The following table summarizes the minimum direct gap and electron affinity calculated for 14 films with (100) faces, where every calculation used PBE+D3(BJ) in VASP. Structural relaxation preceded these calculations and was done with PBEsol.

| crystal | crystal structure | film | minimum direct gap (eV) | electron affinity (eV) |
|---|---|---|---|---|
| GeO2(100) | rutile | 13.3 Å | 2.04 | 6.269 |
| Ga3SbAs2(100) | I-4m2 | 8.2 Å | 0.67 | 3.974 |
| BaIF(100) | P4/nmm | 9.2 Å | 3.71 | 1.483 |
| BaZnAsF(100) | P4/nmm | 6.3 Å | 0.92 | 2.805 |
| Cd3Te2Se(100) | I-4m2 | 9.0 Å | 1.33 | 3.971 |
| Bi2SO2(100) | I4/mmm | 7.6 Å | 1.84 | 3.196 |
| SiGeO4(100) | Cmmm | 12.1 Å | 2.88 | 5.147 |
| ZnHg2Te2Se(100) | Imm2 | 6.6 Å | 0.80 | 4.189 |
| SiO2(100) | P4_12_12 | 5.0 Å | 5.82 | 2.775 |
| ZnCd2SeS2(100) | Imm2 | 6.1 Å | 1.86 | 3.941 |
| Ga2InN3(100) | Cmc2_1 | 14.9 Å | 1.21 | 4.841 |
| Al2BSbAs2(100) | Imm2 | 7.8 Å | 0.70 | 4.511 |
| Li3SbO4(100) | I4/mmm | 10.4 Å | 1.90 | 3.986 |
| Rb2S3(100) | Cmc2_1 | 11.0 Å | 1.47 | 3.052 |

Within this table, the minimum direct gap and the electron affinity show no clear relation to each other. The largest minimum direct gap in the table is found for SiO2(100), at 5.82 eV, and the smallest for Ga3SbAs2(100), at 0.67 eV.